Using MACE 0.3.16 with MACE-MPA-0, the shear modulus and transverse speed of sound of 10 crystals of space group P2/m that contain oxygen were calculated, and they are listed in the following table. The mean atomic mass is taken from the formula, so it is not an output of the calculations.

| crystal | shear modulus (GPa) | transverse speed of sound (km/s) | mean atomic mass (u) |
|---|---|---|---|
| SrZrNbPbO6 | 58.9 | 2.952 | 57.5 |
| NaLiIr2O4 | 42.0 | 2.147 | 59.8 |
| GaInAg2O4 | 40.9 | 2.434 | 58.0 |
| NaLiCo2O4 | 63.2 | 3.640 | 26.5 |
| Zr2HfNbO8 | 94.0 | 3.595 | 48.5 |
| InCu7O4 | 9.8 | 1.273 | 52.0 |
| GaInCu2O4 | 46.1 | 2.761 | 47.0 |
| BaSrBi4O12 | 26.0 | 1.996 | 69.6 |
| ScIn3Cu4O8 | 32.4 | 2.387 | 48.2 |
| AlIn3Cu4O8 | 41.0 | 2.640 | 47.1 |

- Among these crystals, the transverse speed of sound is highest for NaLiCo2O4 (3.640 km/s) and lowest for InCu7O4 (1.273 km/s).
- Crystals with a higher transverse speed of sound mostly have a higher shear modulus as well.
- The tendency does not hold for GaInAg2O4 and NaLiIr2O4. Although the transverse speed of sound of GaInAg2O4 is higher (2.434 km/s against 2.147 km/s), its shear modulus is lower (40.9 GPa against 42.0 GPa).